The table lists the bulk modulus and lattice parameter c of 6 crystals of space group P-1 that contain antimony, calculated with PET-OMAD-S in UPET 0.3.1.

```
crystal    bulk modulus (GPa)  c (Å)
RuSb4                    84.6   8.87
Rh2SbSe8                 56.8   6.25
In2AuSb2                 56.8   6.71
RhSb2Se8                 46.3   6.56
Sb4Te3Se3                31.8   9.97
ReSb4                    80.2   7.13
```

The lattice parameter c does not follow the bulk modulus in any clear way here. Averaged over the 3 crystals that contain selenium, the bulk modulus is 45.0 GPa, against 73.9 GPa for the rest.